**Calculated density, formation energy and volume per atom for crystals that contain gold**

The table lists density, formation energy and volume per atom for 10 crystals that contain gold, calculated with MACE-MPA-0 in MACE 0.3.16. The mean atomic mass depends only on the formula of a crystal and is therefore not part of the calculated results.

```
crystal,structure,density (g/cm³),formation energy (eV/atom),volume per atom (Å³),mean atomic mass (u)
InAuS2,P3m1,6.1,-0.24,25.7,93.98
MnAuP,P-62m,9.6,0.06,16.3,94.29
YAu2Si2,I4/mmm,9.5,-0.56,18.8,107.80
AlAu,R-3m,10.6,-0.29,17.5,111.98
In3Au2PdSn6,Cm,8.2,-0.10,26.4,129.76
GaAuTe2,P3m1,6.8,-0.21,32.0,130.47
YAuSb2,P4/nmm,9.1,-0.65,24.3,132.35
InAuSn2,P-6m2,8.5,-0.06,27.0,137.30
AgAu,WC type,14.1,-0.04,18.0,152.42
TaAu,P4/nmm,17.8,-0.08,17.6,188.96
```

In most pairs of crystals, the one with the larger volume per atom has the lower density. The comparison of InAuSn2 with InAuS2 runs against the tendency: the volume per atom of InAuSn2 is larger (27.0 Å³ against 25.7 Å³), whereas its density is higher (8.5 g/cm³ against 6.1 g/cm³). Density equals mean atomic mass over volume per atom. For InAuSn2 the volume per atom is larger than for InAuS2, but the mean atomic mass is also larger, 137.30 u compared with 93.98 u, and this is what makes InAuSn2 the denser crystal. With volumes per atom of 17.5 Å³ and 17.6 Å³, AlAu and TaAu are almost alike in this respect, but the density is 10.6 g/cm³ for AlAu and 17.8 g/cm³ for TaAu.